The table gives densities of states near the Fermi level for 8 crystals of four elements, calculated with PW91 in VASP. The structures used here had been relaxed with PBE. Mean atomic mass needs no calculation and is derived from the formula.

```
crystal     structure  DOS within 0.2 eV of the Fermi level (states/eV per atom)  mean atomic mass (u)
Hf2TiCN2         P3m1                                                       0.31                  74.1
Ti2NiPtSi4         Pm                                                       0.38                  57.7
HfCo2PdSi4         Pm                                                       0.45                  64.4
AlCoAgSb       Pmn2_1                                                       0.55                  78.9
Ca3VAs2C        P-6m2                                                       0.59                  47.6
GaCoAgSb       Pmn2_1                                                       0.60                  89.6
InCoAgSb       Pmn2_1                                                       0.63                 100.8
TiSnPb3C3        P3m1                                                       0.64                 103.0
```

At the ends of the density of states near the Fermi level range stand Hf2TiCN2, with 0.31 states/eV per atom, and TiSnPb3C3, with 0.64 states/eV per atom. Crystals with a higher density of states near the Fermi level mostly have a higher mean atomic mass as well. Ca3VAs2C and Hf2TiCN2 go against this tendency. The density of states near the Fermi level of Ca3VAs2C is 0.59 states/eV per atom and that of Hf2TiCN2 is 0.31 states/eV per atom, but the mean atomic mass of Ca3VAs2C, 47.6 u, is lower than that of Hf2TiCN2, 74.1 u. Mean density of states near the Fermi level: 0.44 states/eV per atom for the 3 crystals that contain titanium, 0.56 states/eV per atom for the others.

Whether every crystal here can actually be made is not shown by calculations of this kind. Some exist only on paper.